## Calculated surface energy and work function of films with (001) faces

For 9 films with (001) faces, the table gives surface energy and work function as calculated with WC in SIESTA.

| crystal | crystal structure | film | surface energy (J/m²) | work function (eV) |
|---|---|---|---|---|
| MoO2(001) | P4_2/mnm | 6.7 Å | 1.728 | 3.8 |
| W3Mo2Si10(001) | Fmmm | 11.3 Å | 2.458 | 4.2 |
| AgW2(001) | Fmmm | 13.9 Å | 4.180 | 5.5 |
| VNi2(001) | Immm | 15.0 Å | 3.396 | 4.5 |
| PdSi(001) | Pnma | 6.2 Å | 1.869 | 4.5 |
| Al2CoNi(001) | P2_1 | 13.7 Å | 2.825 | 4.3 |
| TiAl2(001) | I4_1/amd | 18.1 Å | 1.826 | 4.0 |
| NiCu(001) | P4/nmm | 7.0 Å | 2.197 | 4.5 |
| SrSi2(001) | P4_332 | 6.5 Å | 0.972 | 3.2 |

Work function and surface energy tend to rise together, with a larger work function mostly paired with a higher surface energy. PdSi(001) and W3Mo2Si10(001) run against this: PdSi(001) has the larger work function (4.5 eV against 4.2 eV), yet its surface energy is lower (1.869 J/m² against 2.458 J/m²). At 5.5 eV, the work function of AgW2(001) is the largest in the table. At 3.2 eV, that of SrSi2(001) is the smallest.